**Computed mean nearest-neighbour distance and density of crystals of three elements**

The table below covers 16 crystals of three elements. Its columns give the mean nearest-neighbour distance and density. None of these values was measured. They come from PET-OMat-S+D3(BJ) calculations in UPET.

| crystal | structure | mean nearest-neighbour distance (Å) | density (g/cm³) |
|---|---|---|---|
| HfSnO4 | P2_1/m | 2.05 | 8.54 |
| Ga3As2P | Cc | 2.39 | 4.91 |
| CdSnS3 | R-3 | 2.55 | 4.93 |
| AlInP2 | P3m1 | 2.41 | 3.72 |
| Ga4TeSe3 | P3m1 | 2.49 | 5.18 |
| ScAgCl4 | P2/m | 2.52 | 3.31 |
| NbI2Cl2 | Immm | 2.54 | 4.64 |
| SrCaO2 | R-3m | 2.47 | 4.30 |
| ScAlN2 | Cm | 2.08 | 4.23 |
| W4SeS7 | Cm | 2.42 | 8.02 |
| HfSeS | P2/m | 2.58 | 6.97 |
| W2Se3S | Cm | 2.47 | 9.07 |
| LaAsI6 | R3 | 2.91 | 4.93 |
| WMoSe4 | P-3m1 | 2.53 | 8.29 |
| CdPSe3 | R-3 | 2.33 | 5.19 |
| CsVBr3 | P6_3/mmc | 2.86 | 4.46 |

W2Se3S has the highest density in the table, at 9.07 g/cm³. ScAgCl4 has the lowest density, at 3.31 g/cm³. The density and the mean nearest-neighbour distance do not follow each other in any clear way in this set.

The density of Ga3As2P is 4.91 g/cm³, that of LaAsI6 is 4.93 g/cm³. These are close. Yet the mean nearest-neighbour distance is 2.39 Å for Ga3As2P and 2.91 Å for LaAsI6. The mean density is 8.46 g/cm³ for the 3 crystals that contain tungsten. It is 5.02 g/cm³ for all the others.